## Calculated elastic constant C44 and band gap of crystals of space group R-3

Table below has 20 crystals of space group R-3. Columns: elastic constant C44 and band gap. All values calculated with PBEsol in VASP.

\begin{tabular}{lrr}
\hline
crystal & C44 (GPa) & band gap (eV) \\
\hline
C & 479 & 3.33 \\
MgHfO3 & 72 & 5.01 \\
CaPbO3 & 47 & 1.53 \\
ScInBi2O6 & 46 & 2.65 \\
ZnPdF6 & 44 & 1.62 \\
MnZnC2O6 & 42 & 2.06 \\
CaMgC2O6 & 41 & 5.03 \\
CaZnC2O6 & 39 & 4.00 \\
Na2WSnO6 & 35 & 2.86 \\
CaPbC2O6 & 28 & 4.02 \\
AlInS3 & 28 & 1.46 \\
KSbO3 & 24 & 2.80 \\
NaSbO3 & 21 & 2.79 \\
LiBiF6 & 21 & 2.86 \\
AgPO3 & 18 & 1.16 \\
MgSnSe3 & 18 & 0.15 \\
NaPF6 & 17 & 7.40 \\
LiBrF6 & 4 & 3.74 \\
CsBrF6 & 3 & 4.03 \\
MgAg2C2O6 & 0 & 1.31 \\
\hline
\end{tabular}

Band gap and elastic constant C44 do not follow each other here in any clear way. C has the highest elastic constant C44 in the table, 479 GPa. MgAg2C2O6 has the lowest, 0 GPa.